Calculated volume per atom, effective electron mass and formation energy of crystals with the cubic perovskite structure

For 9 crystals with the cubic perovskite structure, volume per atom, effective electron mass and formation energy were calculated with TPSS, using VASP 6.6.1.

| crystal | volume per atom (Å³) | electron mass (mₑ) | formation energy (eV/atom) |
|---|---|---|---|
| NaGeI3 | 39.93 | 0.08 | −0.670 |
| RbGeI3 | 41.37 | 0.10 | −0.909 |
| SnPbO3 | 13.64 | 0.24 | −1.428 |
| CsBaI3 | 63.34 | 0.40 | −1.804 |
| SrSnO3 | 13.66 | 0.20 | −2.269 |
| YBO3 | 8.34 | 0.48 | −2.406 |
| KPbF3 | 22.47 | 0.76 | −2.425 |
| LuYO3 | 14.16 | 0.54 | −2.897 |
| YAlO3 | 10.08 | 0.45 | −3.356 |

NaGeI3 has the highest formation energy in the table, −0.670 eV/atom, and YAlO3 the lowest, −3.356 eV/atom. Where the formation energy is higher, the effective electron mass is usually smaller. An exception: KPbF3 has a higher formation energy than YAlO3 (−2.425 eV/atom against −3.356 eV/atom), while its effective electron mass is larger (0.76 mₑ against 0.45 mₑ).